### Point defects in crystals that contain nickel: defect formation energy, density of states near the Fermi level, maximum shift of a host atom and maximum atomic spin moment

The following values of defect formation energy, density of states near the Fermi level, maximum shift of a host atom and maximum atomic spin moment were obtained by calculation for 8 point defects in crystals that contain nickel. All calculations used r2SCAN as implemented in VASP.

| crystal | crystal structure | defect | defect formation energy (eV) | DOS within 0.4 eV of the Fermi level (states/eV per atom) | max. shift of a host atom (Å) | max. spin moment of an atom (μB) |
|---|---|---|---|---|---|---|
| CoNi | R-3m | Co vacancy, cell of 31 atoms | 1.66 | 1.017 | 0.036 | 1.96 |
| MnNiSb | half-Heusler | Sb-on-Ni antisite, cell of 24 atoms | 3.71 | 0.259 | 0.319 | 4.01 |
| Fe3Ni | Cu3Au type | Fe vacancy, cell of 31 atoms | 1.46 | 0.841 | 0.128 | 2.93 |
| AlNi3 | Cu3Au type | Ni vacancy, cell of 31 atoms | 1.88 | 0.691 | 0.048 | 0.42 |
| FeNiPt2 | P4/mmm | Fe-on-Pt antisite, cell of 32 atoms | 0.30 | 0.620 | 0.048 | 3.44 |
| NiO | rock salt | Ni vacancy, cell of 31 atoms | −0.77 | 0.243 | 0.179 | 1.68 |
| Ni7Ag | Fm-3m | Ag-on-Ni antisite (next to 2 Ag and 10 Ni), cell of 32 atoms | −0.56 | 1.144 | 0.079 | 0.79 |
| Ni | fcc | Ni vacancy, cell of 26 atoms | 1.55 | 1.151 | 0.028 | 0.78 |

Of all entries, the Sb-on-Ni antisite in MnNiSb has the largest maximum shift of a host atom (0.319 Å) and the Ni vacancy in Ni the smallest (0.028 Å). As a tendency, the crystals whose density of states near the Fermi level is higher show a smaller maximum shift of a host atom. The Fe vacancy in Fe3Ni and the Fe-on-Pt antisite in FeNiPt2 do not follow the tendency. The density of states near the Fermi level is 0.841 states/eV per atom for the Fe vacancy in Fe3Ni and 0.620 states/eV per atom for the Fe-on-Pt antisite in FeNiPt2, so higher for the Fe vacancy in Fe3Ni, while the maximum shift of a host atom of the Fe vacancy in Fe3Ni (0.128 Å) is larger than that of the Fe-on-Pt antisite in FeNiPt2 (0.048 Å).

Defect energies are for neutral defects, with atoms exchanged against the pure elements.